## Calculated shear modulus and Debye temperature of crystals of space group R3m

The data set covers 9 crystals of space group R3m. Their shear modulus and Debye temperature are computed values, from EAM calculations run in LAMMPS. Mean atomic mass depends only on the formula, so it is listed as given rather than computed.

| crystal | shear modulus (GPa) | mean atomic mass (u) | elastic Debye temperature (K) |
|---|---|---|---|
| TiAl2Ag | 24.5 | 52.4 | 285.92 |
| NiCu2Ag | 28.2 | 73.4 | 249.36 |
| Al2CoCu2 | 29.7 | 48.0 | 315.33 |
| Al2Cu4Pt | 31.1 | 71.9 | 263.78 |
| Ti2Cu2Ag | 32.4 | 66.1 | 287.78 |
| Co2Cu2Ag | 39.5 | 70.6 | 297.99 |
| Cu2AgPt | 40.2 | 107.5 | 246.82 |
| Al2CoAg | 41.8 | 55.2 | 355.57 |
| CoNi2Cu | 74.6 | 60.0 | 430.29 |

Crystals with a higher Debye temperature generally have a lower mean atomic mass, although the pattern is not without exceptions. Co2Cu2Ag and TiAl2Ag go against this tendency. The Debye temperature of Co2Cu2Ag is higher (297.99 K compared with 285.92 K), but its mean atomic mass, at 70.6 u, is higher than the 52.4 u of TiAl2Ag.

Although their Debye temperature is almost identical, 249.36 K for NiCu2Ag and 246.82 K for Cu2AgPt, the two differ markedly in mean atomic mass: 73.4 u against 107.5 u. At 430.29 K, the Debye temperature of CoNi2Cu is the highest in the table, whereas that of Cu2AgPt, at 246.82 K, is the lowest.